Mean nearest-neighbour distance and surface energy in films that contain indium, computed values

Below are 12 films that contain indium. We calculated their mean nearest-neighbour distance and surface energy with PET-MAD-S 1.6, using UPET.

```
crystal	crystal structure	film	mean nearest-neighbour distance (Å)	surface energy (J/m²)
In2O3(0001)	R-3c	9.7 Å	2.077	1.4
YScInN3(110)	I4mm	4.7 Å	2.225	1.0
Ga2InP3(110)	Cmc2_1	11.6 Å	2.372	0.7
Ga3In2As5(100)	I-4m2	8.2 Å	2.487	0.6
In5As4P(11-20)	R3m	8.6 Å	2.593	0.6
In2Ag(101)	I4/mcm	6.6 Å	2.852	0.6
AlInAs2(11-20)	P3m1	4.1 Å	2.450	0.5
LiIn(110)	CsCl type	4.7 Å	2.990	0.5
InSb(110)	zinc blende	11.7 Å	2.815	0.5
InCd(010)	Cmmm	18.9 Å	3.215	0.5
GaIn4Sb5(010)	Cm	4.6 Å	2.727	0.4
InBi(10-10)	NiAs type	14.4 Å	3.058	0.4
```

As a rule, a higher surface energy comes with a smaller mean nearest-neighbour distance. There may be exceptions. The trend is not strict. For In2Ag(101) the surface energy is 0.6 J/m², for AlInAs2(11-20) it is 0.5 J/m². So In2Ag(101) has the higher surface energy. But the mean nearest-neighbour distance of In2Ag(101) (2.852 Å) is larger than that of AlInAs2(11-20) (2.450 Å). Compare LiIn(110) with GaIn4Sb5(010) as well. The surface energy is 0.5 J/m² for LiIn(110) and 0.4 J/m² for GaIn4Sb5(010). So LiIn(110) has the higher surface energy. But the mean nearest-neighbour distance of LiIn(110) (2.990 Å) is larger than that of GaIn4Sb5(010) (2.727 Å). This is a further exception.